What follows is a table of 6 crystals of space group P4/mmm together with their density, minimum optical phonon frequency and maximum zone-centre phonon frequency without LO shift. The values are not measured but calculated, using PET-OMAD-S+D3(BJ) as implemented in UPET. The mean atomic mass in the table is not a result of the calculations but follows directly from the chemical formula.

```
crystal,density (g/cm³),mean atomic mass (u),min. optical phonon at Γ (cm⁻¹),"max. phonon at Γ, no LO shift (cm⁻¹)"
Sc3AlN4,4.399,27.23,152.2,776.5
CsRbBa2Cl6,2.916,70.57,-49.9,261.1
ScInN2,6.702,46.95,165.6,535.6
NaLiCl2,2.270,25.21,84.8,270.8
CsRbSn2Cl6,3.457,66.85,-28.3,252.7
Rb2GeSnBr6,4.161,84.17,-44.6,164.8
```

The maximum zone-centre phonon frequencies without LO shift range from 164.8 cm⁻¹ for Rb2GeSnBr6 up to 776.5 cm⁻¹ for Sc3AlN4. The minimum optical phonon frequency broadly follows the maximum zone-centre phonon frequency without LO shift, so that crystals whose maximum zone-centre phonon frequency without LO shift is higher tend to have a minimum optical phonon frequency that is higher too.

The tendency does not hold everywhere. Compared with ScInN2, Sc3AlN4 has the higher maximum zone-centre phonon frequency without LO shift (776.5 cm⁻¹ against 535.6 cm⁻¹) but a minimum optical phonon frequency that is lower, 152.2 cm⁻¹ against 165.6 cm⁻¹. The 3 crystals that contain rubidium have a mean maximum zone-centre phonon frequency without LO shift of 226.2 cm⁻¹, whereas the others average 527.6 cm⁻¹. Negative values in the phonon table are to be read as imaginary frequencies, which signal that the structure in this form does not correspond to a stable arrangement. A calculation of this kind cannot decide whether a crystal can be made, and some of the crystals here exist only on paper.